Oxygen vacancies: maximum gap near the Fermi level, maximum shift of a host atom and outward shift of the neighbours

This table covers 14 oxygen vacancies. For each of them it gives the maximum gap near the Fermi level, maximum shift of a host atom and outward shift of the neighbours. The values come from PBEsol calculations run in Quantum ESPRESSO 7.5.

```
crystal    crystal structure                                               defect  max. gap near the Fermi level (eV)  max. shift of a host atom (Å)  mean outward shift of neighbours (Å)
FeOF                  Pmn2_1                          O vacancy, cell of 23 atoms                                0.31                          0.243                                 0.133
Li3ClO                 Pm-3m                          O vacancy, cell of 39 atoms                                2.82                          0.068                                 0.068
PbGeO3      cubic perovskite                          O vacancy, cell of 39 atoms                                0.92                          0.246                                 0.041
LaNbO4                  C2/c            O vacancy (4-fold site), cell of 23 atoms                                2.61                          0.129                                 0.037
Mg6SO5                  P2/m            O vacancy (site 2 of 3), cell of 23 atoms                                2.29                          0.044                                 0.016
Ba2HfO4               I4/mmm           O vacancy (next to 2 Hf), cell of 34 atoms                                2.61                          0.041                                -0.004
Mg2CdO3               I4/mmm  O vacancy (next to 1 Cd and 5 Mg), cell of 29 atoms                                1.86                          0.713                                -0.011
CdO                rock salt                          O vacancy, cell of 31 atoms                                0.26                          0.017                                -0.017
Bi2SeO2               I4/mmm                          O vacancy, cell of 24 atoms                                0.57                          0.042                                -0.037
AlGa2InO6                 Cm  O vacancy (next to 1 Al and 2 Ga), cell of 29 atoms                                1.71                          0.758                                -0.049
MgZn2O3                 P3m1            O vacancy (site 5 of 6), cell of 35 atoms                                1.61                          0.319                                -0.217
SiO2                    P2_1            O vacancy (site 1 of 4), cell of 35 atoms                                5.37                          0.854                                -0.315
CuAuO                   Cmme                          O vacancy, cell of 23 atoms                                0.59                          0.424                                -0.350
AgAuO                   Cmme                          O vacancy, cell of 23 atoms                                0.81                          0.542                                -0.388
```

The maximum shifts of a host atom and the maximum gaps near the Fermi level of these crystals appear unrelated.